### Calculated band gap, elastic constant C11 and elastic constant C12 for crystals that contain selenium

Each row of the table is one of 11 crystals that contain selenium, and the columns give the band gap, elastic constant C11 and elastic constant C12. All values come from calculations with LDA, run in SIESTA 5.4.2.

| crystal | structure | band gap (eV) | C11 (GPa) | C12 (GPa) |
|---|---|---|---|---|
| PtSe2 | CdI2 type | 0.00 | 190.9 | 72.4 |
| PtTeSe | P3m1 | 0.00 | 173.6 | 66.6 |
| Hg3SeS2 | P3m1 | 0.00 | 85.5 | 59.7 |
| Hg3Te2Se | I-4m2 | 0.00 | 81.6 | 37.7 |
| ZrTiSe4 | P-3m1 | 0.00 | 119.1 | 25.8 |
| CdHgSeS | P3m1 | 0.00 | 77.4 | 57.1 |
| ZnHgTeSe | P3m1 | 0.00 | 67.2 | 45.4 |
| Zr2SeS3 | P3m1 | 0.26 | 142.4 | 30.0 |
| GaInSe2 | P6_3mc | 0.28 | 82.0 | 28.5 |
| MgSnSeS | R3m | 0.45 | 107.3 | 41.1 |
| Mg2Cd2TeSe3 | P3m1 | 0.96 | 70.4 | 42.8 |

Knowing the elastic constant C12 of a crystal in this set does not tell you much about its elastic constant C11. PtSe2 has the highest elastic constant C11 in this set, 190.9 GPa, while ZnHgTeSe has the lowest, 67.2 GPa.